For this table I ran UPET 0.3.1 with PET-MAD-S 1.6 on 6 crystals with the wurtzite structure that contain selenium and took their elastic constant C11, density, lattice parameter c and elastic constant C33 from the output.

```
crystal  C11 (GPa)  density (g/cm³)  c (Å)  C33 (GPa)
BeSe         155.1             4.23   6.00        175
ZnSe         100.8             5.26   6.57        117
PbSe          44.5             6.60   6.19         95
HgSe          66.0             7.79   7.20         77
CdSe          71.9             5.51   7.07         76
MgSe          72.6             3.25   6.82         73
```

- I get the highest density for HgSe (7.79 g/cm³) and the lowest density for MgSe (3.25 g/cm³).
- As far as I can see, elastic constant C11 tends to drop as density rises in this set.
- I'd point out BeSe and MgSe as a counterexample. BeSe has a density of 4.23 g/cm³ and MgSe one of 3.25 g/cm³, while their elastic constants C11 are 155.1 GPa and 72.6 GPa, so the elastic constant C11 of BeSe is higher.
- In ZnSe 5.26 g/cm³, CdSe 5.51 g/cm³, HgSe 7.79 g/cm³, each step down the group gives a larger value of density.